Using VASP at the r2SCAN level, we have calculated the volume per atom, effective hole mass and band gap of 9 crystals that contain aluminium. The results are collected in the table below.

```json
[
  {"crystal": "LuAl3O6 (R3)", "volume per atom (Å³)": 9.519, "hole mass (mₑ)": 2.4, "band gap (eV)": 5.9},
  {"crystal": "Al2Ga2SiO8 (Cm)", "volume per atom (Å³)": 10.012, "hole mass (mₑ)": 3.7, "band gap (eV)": 4.1},
  {"crystal": "La2YAl3O9 (Cmmm)", "volume per atom (Å³)": 10.550, "hole mass (mₑ)": 0.9, "band gap (eV)": 3.8},
  {"crystal": "Al2GaN3 (I4/mmm)", "volume per atom (Å³)": 8.639, "hole mass (mₑ)": 0.7, "band gap (eV)": 3.3},
  {"crystal": "YAl4N5 (I4/m)", "volume per atom (Å³)": 9.736, "hole mass (mₑ)": 0.5, "band gap (eV)": 3.0},
  {"crystal": "Li2AlGaTe4 (Pc)", "volume per atom (Å³)": 30.068, "hole mass (mₑ)": 0.4, "band gap (eV)": 2.1},
  {"crystal": "La2TaAlO7 (Cmmm)", "volume per atom (Å³)": 14.256, "hole mass (mₑ)": 1.4, "band gap (eV)": 1.2},
  {"crystal": "AlGa2In2P5 (R3m)", "volume per atom (Å³)": 22.433, "hole mass (mₑ)": 0.3, "band gap (eV)": 1.2},
  {"crystal": "Al4SbAs3 (R3m)", "volume per atom (Å³)": 24.447, "hole mass (mₑ)": 0.3, "band gap (eV)": 0.9}
]
```

On the whole, the data show a positive tendency, with a larger band gap mostly found alongside a larger effective hole mass. One exception is La2TaAlO7 relative to YAl4N5. The effective hole mass is 1.4 mₑ for La2TaAlO7 and 0.5 mₑ for YAl4N5, but the band gap of La2TaAlO7, 1.2 eV, is smaller than the 3.0 eV of YAl4N5. Among the 4 crystals that contain oxygen, the mean effective hole mass is 2.1 mₑ. The remaining crystals have a mean of 0.4 mₑ.